Listed below are the change in volume per atom, substitution energy and distance to the site's neighbours of 8 carbon-doped crystals that contain nitrogen, as calculated in the unnamed plane-wave code with PBEsol.

| crystal | crystal structure | defect | change in volume (%) | substitution energy (eV) | mean distance to neighbours (Å) |
|---|---|---|---|---|---|
| MgGeN2 | R-3m | C-doped, cell of 28 atoms | 1.27 | 3.831 | 2.146 |
| SiGe5N8 | Pm | C-doped, cell of 28 atoms | 1.20 | 2.804 | 1.891 |
| Sc2InN3 | P-3m1 | C-doped, cell of 24 atoms | 0.95 | 3.934 | 2.278 |
| Al2InN3 | Cm | C-doped, cell of 36 atoms | 0.73 | 4.319 | 2.009 |
| AlIn5N6 | P3m1 | C-doped, cell of 36 atoms | 0.38 | 3.141 | 2.149 |
| HfTaNb4N6 | Amm2 | C-doped, cell of 24 atoms | 0.37 | 1.322 | 2.202 |
| Hf3Nb5N8 | Pmm2 | C-doped, cell of 32 atoms | 0.32 | 1.584 | 2.211 |
| ZrMoN2 | P-6m2 | C-doped, cell of 36 atoms | 0.20 | 0.913 | 2.259 |

As a general tendency, rather than a rule, the crystals with a higher substitution energy are also those with a larger change in volume per atom. C-doped Al2InN3 departs from this tendency: its substitution energy is higher than that of C-doped MgGeN2 (4.319 eV against 3.831 eV), yet its change in volume per atom is smaller (0.73 % against 1.27 %). Of the crystals in the table, C-doped MgGeN2 has the largest change in volume per atom (1.27 %) and C-doped ZrMoN2 the smallest (0.20 %). The defect energies refer to neutral defects, with atoms exchanged with the pure elements.